Defect formation energy and maximum gap near the Fermi level across a set of point defects in crystals that contain germanium

For 16 point defects in crystals that contain germanium, we collect here the defect formation energy and maximum gap near the Fermi level as calculated with r2SCAN using VASP.

| crystal | crystal structure | defect | defect formation energy (eV) | max. gap near the Fermi level (eV) |
|---|---|---|---|---|
| BeCdGe2As4 | I-4 | Ge-on-As antisite, cell of 32 atoms | 1.06 | 0.3 |
| Si3Ge | P-4m2 | Cu interstitial, cell of 33 atoms | 1.85 | 0.3 |
| GeSnSeS | R3m | Ge vacancy, cell of 27 atoms | 0.29 | 0.4 |
| Ca3GeO | Imma | O vacancy, cell of 29 atoms | 7.37 | 0.5 |
| CuIrGeS4 | Imma | H interstitial, cell of 29 atoms | 1.43 | 0.5 |
| SiGe5N8 | I-4 | N vacancy (next to 3 Ge), cell of 27 atoms | 2.85 | 0.7 |
| Si7Ge3 | C2 | Ge-on-Si antisite (site 3 of 4), cell of 30 atoms | 0.02 | 0.8 |
| BaLiAgGeSe4 | I-4 | Li vacancy, cell of 31 atoms | 2.58 | 1.1 |
| Si5Ge7N16 | P1 | N vacancy (site 10 of 16), cell of 27 atoms | 3.94 | 1.1 |
| CsGeI3 | R3m | Cs vacancy, cell of 44 atoms | 4.05 | 1.3 |
| Cd2GeSnO6 | R3 | Cd vacancy (site 2 of 2), cell of 39 atoms | 5.71 | 1.6 |
| GeC | – | C-on-Ge antisite, sheet, cell of 32 atoms | −0.59 | 1.9 |
| TiSi2GeO8 | Immm | Ti-on-Si antisite, cell of 36 atoms | −1.03 | 2.1 |
| Ti3GeO8 | C2/m | Ge vacancy, cell of 47 atoms | 11.47 | 2.3 |
| Ge2SiN4 | Cc | Si-on-Ge antisite (site 2 of 2), cell of 28 atoms | −2.64 | 3.2 |
| Si3GeO8 | Cmmm | He interstitial, cell of 25 atoms | 3.22 | 4.8 |

Of all entries, the Ge vacancy in Ti3GeO8 shows the highest defect formation energy, 11.47 eV, and the Si-on-Ge antisite in Ge2SiN4 the lowest, −2.64 eV. The maximum gap near the Fermi level does not follow the defect formation energy in any clear way across this set. Of the crystals in the table, 5 contain oxygen. Their mean defect formation energy is 5.35 eV, against 1.35 eV for the others.

The energies below are for neutral defects, where atoms are exchanged with the pure elements.